**Films with (111) faces, with calculated density of states near the Fermi level, mean nearest-neighbour distance and surface energy**

Each row of the table is one of 13 films with (111) faces, and the columns give its density of states near the Fermi level, mean nearest-neighbour distance and surface energy. The numbers were calculated in VASP 6.6.1 with r2SCAN.

```
crystal	crystal structure	film	DOS within 0.2 eV of the Fermi level (states/eV per atom)	mean nearest-neighbour distance (Å)	surface energy (J/m²)
Rb2SbCl6(111)	Fm-3m	17.5 Å	0.39	2.74	0.1
Ru(111)	fcc	10.9 Å	1.21	2.60	2.5
Ni3Ge(111)	Cu3Au type	6.1 Å	1.16	2.46	1.8
Ga2Au(111)	antifluorite	10.5 Å	0.43	2.64	0.8
CdPt3(111)	Cu3Au type	11.5 Å	0.94	2.80	1.3
IrSi2(111)	fluorite	6.6 Å	0.48	2.41	1.1
Cr(111)	bcc	11.4 Å	0.95	2.32	3.8
ThTl3(111)	Cu3Au type	5.5 Å	0.99	3.12	0.8
LuGa3(111)	Cu3Au type	12.0 Å	0.32	2.87	1.0
Ru2P(111)	antifluorite	15.8 Å	1.17	2.37	1.9
Ni3Sn(111)	Cu3Au type	4.2 Å	1.55	2.47	1.5
YIn3(111)	Cu3Au type	5.3 Å	0.70	3.04	0.8
Ni(111)	fcc	10.2 Å	1.03	2.45	2.1
```

- The highest density of states near the Fermi level here is that of Ni3Sn(111), 1.55 states/eV per atom, and the lowest is that of LuGa3(111), 0.32 states/eV per atom.
- As a rule, the surface energy is higher where the density of states near the Fermi level is higher. This is a tendency, not a strict law.
- Ni3Sn(111) and Cr(111) go against this tendency. Ni3Sn(111) has the higher density of states near the Fermi level of the two (1.55 states/eV per atom against 0.95 states/eV per atom), yet its surface energy (1.5 J/m²) is lower than that of Cr(111) (3.8 J/m²).
- A further exception is ThTl3(111). Its density of states near the Fermi level is higher than that of IrSi2(111) (0.99 states/eV per atom against 0.48 states/eV per atom), but its surface energy is lower (0.8 J/m² against 1.1 J/m²).
- Averaging the density of states near the Fermi level over the 3 crystals that contain nickel gives 1.25 states/eV per atom. The same average over the other crystals gives 0.76 states/eV per atom.
- The density of states near the Fermi level is almost the same for CdPt3(111) (0.94 states/eV per atom) and Cr(111) (0.95 states/eV per atom), yet the surface energy differs clearly, 1.3 J/m² against 3.8 J/m².